The values in this table are Debye temperature, maximum atomic spin moment, longitudinal speed of sound and elastic constant C11 for 6 crystals of space group P4/mmm, calculated in the unnamed code at the r2SCAN level.

| crystal | elastic Debye temperature (K) | max. spin moment of an atom (μB) | longitudinal speed of sound (km/s) | C11 (GPa) |
|---|---|---|---|---|
| V2AlFe3 | 604.4 | 1.850 | 7.135 | 383 |
| NbAlCo2 | 516.0 | 1.203 | 6.641 | 333 |
| VAu3 | 206.6 | 2.104 | 3.524 | 184 |
| Sc2GaCo | 407.9 | 1.477 | 5.555 | 142 |
| Gd4BiSbO4 | 248.6 | 6.915 | 3.809 | 135 |
| VAg3 | 264.6 | 2.315 | 4.096 | 128 |

The Debye temperature and the maximum atomic spin moment broadly run in opposite directions here. A higher Debye temperature usually means a smaller maximum atomic spin moment, though not in every case. V2AlFe3 and NbAlCo2 are a case where the trend breaks. Although V2AlFe3 has the higher Debye temperature, at 604.4 K versus 516.0 K, its maximum atomic spin moment is larger, at 1.850 μB versus 1.203 μB. Looking at the maximum atomic spin moment, the range runs from 1.203 μB for NbAlCo2 up to 6.915 μB for Gd4BiSbO4.